Table of shear modulus, Grüneisen parameter and lattice parameter a for crystals of space group Im-3m

Calculations with PET-OMAD-S in UPET gave shear modulus, Grüneisen parameter and lattice parameter a for 16 crystals of space group Im-3m. The table collects the results.

```
crystal   shear modulus (GPa)  Grüneisen parameter at 300 K   a (Å)
Al4Co3Ru               120.87                         1.642  5.7332
Al4Co3Os               123.59                         1.671  5.7530
TaW7                   111.82                         1.733  6.3369
Nb7Au                   50.99                         1.777  6.5240
Al4CoRu3               108.77                         1.778  5.8834
ScAl3Ir4               114.68                         1.839  6.0772
Al4RuOs3               108.36                         1.866  5.9768
Li3ScPd4                33.05                         1.874  6.0712
Sc4AgRh3                40.04                         1.884  6.4542
Ta7W                    24.75                         1.985  6.5232
Al4NiRh3                74.23                         1.993  5.8995
Al4RhIr3               110.62                         2.024  5.9693
Al4Ni3Rh                48.29                         2.079  5.7980
Al4Ni3Pt                51.90                         2.223  5.8514
RuOs3Si4               128.48                         2.409  5.8579
Ru3OsSi4               117.66                         2.433  5.8322
```

At 2.433, Ru3OsSi4 has the largest Grüneisen parameter in the table. At the other end stands Al4Co3Ru, with 1.642. The Grüneisen parameter does not follow the shear modulus in any clear way here. Averaged over the 3 crystals that contain cobalt, the Grüneisen parameter is 1.697. Averaged over the others, it is 2.009.